Summary of maximum atomic spin moment and density of states near the Fermi level for films that contain oxygen

The following table contains calculated values of the maximum atomic spin moment and density of states near the Fermi level for 12 films that contain oxygen. The calculations were performed in SIESTA with LDA. The geometries were taken from an earlier relaxation with PBE.

| crystal | crystal structure | film | max. spin moment of an atom (μB) | DOS within 0.2 eV of the Fermi level (states/eV per atom) |
|---|---|---|---|---|
| Fe2NiNO(110) | I4mm | 7.9 Å | 3.453 | 1.0 |
| Fe2O3(0001) | R-3c | 8.9 Å | 3.449 | 1.1 |
| Li2CrO3(010) | Cc | 12.7 Å | 2.430 | 0.4 |
| Mg7Ni2O9(110) | – | 14 Å, Ni at the surface | 1.472 | 0.4 |
| TaVO4(100) | Cmmm | 6.6 Å | 1.463 | 0.3 |
| MoO2(100) | P4_2/mnm | 11.7 Å | 1.177 | 1.0 |
| VO2(100) | rutile | 4.6 Å | 1.006 | 0.4 |
| TiVO4(100) | I-4m2 | 7.5 Å | 0.980 | 0.5 |
| Ru3W3S2O10(100) | – | 10 Å, S at the surface | 0.529 | 0.4 |
| TiRuO4(010) | Cmmm | 13.3 Å | 0.502 | 0.6 |
| TiTaO4(010) | Cmmm | 13.6 Å | 0.486 | 0.5 |
| Ru3W3Se2O10(100) | – | 10 Å, Se at the surface | 0.431 | 0.6 |

Of the crystals in the table, Fe2NiNO(110) has the largest maximum atomic spin moment, at 3.453 μB, and Ru3W3Se2O10(100) has the smallest, at 0.431 μB. The density of states near the Fermi level and the maximum atomic spin moment of these crystals do not appear to be related in any clear way. A mean maximum atomic spin moment of 0.487 μB is obtained for the 3 crystals that contain ruthenium, against 1.768 μB for all others.